This table holds the work function, surface energy, mean nearest-neighbour distance and density of states near the Fermi level for 11 films that contain cadmium. None of it is measured: the numbers were computed with PBEsol, using VASP.

| crystal | crystal structure | film | work function (eV) | surface energy (J/m²) | mean nearest-neighbour distance (Å) | DOS within 0.2 eV of the Fermi level (states/eV per atom) |
|---|---|---|---|---|---|---|
| CdPb(11-20) | R-3m | 11.8 Å | 3.84 | 0.432 | 3.1332 | 0.501 |
| Mg3Cd(111) | Cu3Au type | 12.7 Å | 3.91 | 0.623 | 3.1026 | 0.463 |
| CdAg(110) | CsCl type | 9.4 Å | 4.44 | 0.859 | 2.8802 | 0.319 |
| CdAg3(100) | Pnnm | 10.0 Å | 4.47 | 1.000 | 2.8515 | 0.396 |
| Li3Cd(110) | Fm-3m | 4.7 Å | 3.08 | 0.616 | 2.8509 | 0.583 |
| La2CdPd4Pb(10-10) | P-3m1 | 12.1 Å | 3.38 | 1.317 | 2.7864 | 0.599 |
| TiCd(100) | P4/nmm | 5.7 Å | 3.74 | 1.411 | 2.7448 | 1.222 |
| CdPt3(111) | Cu3Au type | 4.6 Å | 5.14 | 1.545 | 2.7388 | 1.155 |
| Cd2SeS(110) | P4/mmm | 8.3 Å | 5.08 | 0.339 | 2.6978 | 0.134 |
| CdCoNiGe(110) | P4mm | 4.0 Å | 4.55 | 1.358 | 2.4735 | 1.390 |
| LiCdO2(11-20) | R-3m | 4.8 Å | 5.43 | 0.967 | 2.0426 | 0.845 |

The highest density of states near the Fermi level belongs to CdCoNiGe(110), with 1.390 states/eV per atom, and the lowest density of states near the Fermi level to Cd2SeS(110), with 0.134 states/eV per atom. On the whole, the density of states near the Fermi level goes up as the surface energy goes up. Expect some exceptions. An exception to watch for is CdAg(110). Its surface energy of 0.859 J/m² is above the 0.432 J/m² of CdPb(11-20), and still its density of states near the Fermi level (0.319 states/eV per atom) is lower than that of CdPb(11-20) (0.501 states/eV per atom).